Volume per atom and effective electron mass of crystals of space group Pmmm: calculated values

We calculated the volume per atom and effective electron mass of 15 crystals of space group Pmmm with LDA, running VASP 6.6.1, and the values are set out in the table below.

```
crystal     volume per atom (Å³)  electron mass (mₑ)
BaSrZrTiO6                  13.0               0.557
RbPbI2Br                    40.8               0.233
BaSrZrSnO6                  13.7               0.411
K4BrCl3                     25.2               0.354
Sc2AlInN4                   10.6               0.251
ScAl2InN4                   10.1               0.335
SiGeSn6O16                  11.0               0.219
Si2GeSnO8                    9.1               0.322
K2PtSeS                     23.9               0.545
YScAl2N4                    10.7               0.196
HfSi2SnO8                    9.8               0.520
BaSrZrPbO6                  14.5               0.315
Cs4BrCl3                    32.5               0.504
Rb4BrCl3                    28.3               0.326
Na4BrCl3                    20.3               0.325
```

The effective electron mass ranged from 0.196 mₑ for YScAl2N4 to 0.557 mₑ for BaSrZrTiO6. In this table, knowing the volume per atom of a crystal said little about its effective electron mass. The series Na4BrCl3 0.325 mₑ, K4BrCl3 0.354 mₑ, Rb4BrCl3 0.326 mₑ, Cs4BrCl3 0.504 mₑ, in which one element moved down its group, showed no steady trend in the effective electron mass. Splitting the table into the 3 crystals that contain aluminium and the rest gave mean values of the effective electron mass of 0.261 mₑ and 0.386 mₑ, respectively.

LDA usually gives volumes slightly smaller than measured, and so densities slightly too high.